Computed change in volume per atom and distance to the site's neighbours for a set of point defects in crystals that contain tin

The following table gathers calculated values of the change in volume per atom and distance to the site's neighbours for 7 point defects in crystals that contain tin. All of them come from r2SCAN calculations carried out in GPAW 26.7.0.

```
crystal,crystal structure,defect,change in volume (%),mean distance to neighbours (Å)
Si4GeSn2C5,Cm,25% B,-6.5,1.7908
Ba2TiSnO6,Fm-3m,16.7% P,13.6,2.4288
Ge4SnC,P3m1,"In-doped, cell of 24 atoms",-0.7,2.5749
SiGeSn2,P3m1,6.25% In,-0.3,2.6949
Si2GeSn,P3m1,25% Bi,2.5,2.7581
AuSn,NiAs type,25% Pd,-4.9,2.7884
CaSnPb2,P4/mmm,25% Sr,1.4,3.4973
```

The distance to the site's neighbours spans a range from 1.7908 Å for Si4GeSn2C5 with 25% B to 3.4973 Å for CaSnPb2 with 25% Sr. The change in volume per atom does not follow the distance to the site's neighbours in any recognisable way across this set. A useful split is between the 4 crystals that contain germanium and the others. The mean distance to the site's neighbours is 2.4547 Å for the former and 2.9048 Å for the latter.